A table of point defects in crystals that contain platinum with their density of states near the Fermi level and distance to the site's neighbours

For this exercise, the density of states near the Fermi level and distance to the site's neighbours of 9 point defects in crystals that contain platinum were calculated with HSE06, using the unnamed code, and collected in the table below.

```
crystal  crystal structure                      defect  DOS within 0.4 eV of the Fermi level (states/eV per atom)  mean distance to neighbours (Å)
Pt2Si                P-62m                    5.56% Ge                                                      0.154                           2.5556
PtSi                  Pnma  In-doped, cell of 32 atoms                                                      0.208                           2.7721
Pt3Sn4                R-3m                      25% Pb                                                      0.283                           2.9314
AlPt2                 Pnma  Cd-doped, cell of 24 atoms                                                      0.285                           2.7680
AgPtBi2              P-3m1  Mg-doped, cell of 36 atoms                                                      0.296                           2.8707
Al2Pt         antifluorite  Sn-doped, cell of 48 atoms                                                      0.309                           2.7765
TiPt3             P6_3/mmc                    8.33% Au                                                      0.311                           2.7867
In2Pt         antifluorite                     2.5% Ga                                                      0.339                           2.6580
MnPt3           Cu3Au type  Sb-doped, cell of 32 atoms                                                      0.435                           2.8097
```

At one end of the range stood Sb-doped MnPt3, with a density of states near the Fermi level of 0.435 states/eV per atom, the highest density of states near the Fermi level in the table. At the other end stood Pt2Si with 5.56% Ge, with 0.154 states/eV per atom. The distance to the site's neighbours did not follow the density of states near the Fermi level in any clear way here.